Crystals of two elements: density of states near the Fermi level, volume per atom, density and elastic constant C11

The table lists density of states near the Fermi level, volume per atom, density and elastic constant C11 for 7 crystals of two elements. All values were calculated with optB88-vdW in CP2K.

| crystal | structure | DOS within 0.2 eV of the Fermi level (states/eV per atom) | volume per atom (Å³) | density (g/cm³) | C11 (GPa) |
|---|---|---|---|---|---|
| TiN | rock salt | 0.4 | 9.6 | 5.35 | 581 |
| TiC | rock salt | 0.1 | 10.2 | 4.87 | 518 |
| WP | WC type | 0.4 | 14.8 | 12.07 | 363 |
| MoP | WC type | 0.4 | 14.7 | 7.15 | 336 |
| AlP | rock salt | 0.3 | 16.5 | 2.92 | 176 |
| AlRu | CsCl type | 0.8 | 13.6 | 7.84 | 313 |
| LuS | rock salt | 0.4 | 19.3 | 8.93 | 286 |

- TiN has the highest elastic constant C11 in the table, at 581 GPa. AlP has the lowest, at 176 GPa.
- Where the volume per atom is larger, the elastic constant C11 is mostly lower.
- An exception: WP has a larger volume per atom than AlRu (14.8 Å³ against 13.6 Å³), yet its elastic constant C11 of 363 GPa is higher than the 313 GPa of AlRu.
- Splitting the table, the 3 crystals that contain phosphorus average 292 GPa in elastic constant C11. The others average 424 GPa.